# Calculated Young's modulus and volume per atom of crystals that contain titanium

The table below lists the calculated Young's modulus and volume per atom of 6 crystals that contain titanium. All values were obtained with PBE+D3(BJ) in GPAW.

```json
[
  {"crystal": "TiS2", "structure": "Pa-3", "Young's modulus (GPa)": 102.92, "volume per atom (Å³)": 17.444},
  {"crystal": "TiS2", "structure": "Fd-3m", "Young's modulus (GPa)": 84.40, "volume per atom (Å³)": 18.461},
  {"crystal": "HfTiS4", "structure": "P-3m1", "Young's modulus (GPa)": 76.56, "volume per atom (Å³)": 19.912},
  {"crystal": "ZrTiSe2S2", "structure": "P3m1", "Young's modulus (GPa)": 68.39, "volume per atom (Å³)": 21.124},
  {"crystal": "TiSnSe4", "structure": "P3m1", "Young's modulus (GPa)": 48.31, "volume per atom (Å³)": 23.436},
  {"crystal": "TiPbBr6", "structure": "R3", "Young's modulus (GPa)": 16.14, "volume per atom (Å³)": 31.713}
]
```

The largest volume per atom in the table belongs to TiPbBr6 (31.713 Å³), and the smallest belongs to TiS2 (Pa-3) (17.444 Å³). Ordering the table by Young's modulus gives the sequence of crystals obtained by ordering it by volume per atom, turned around.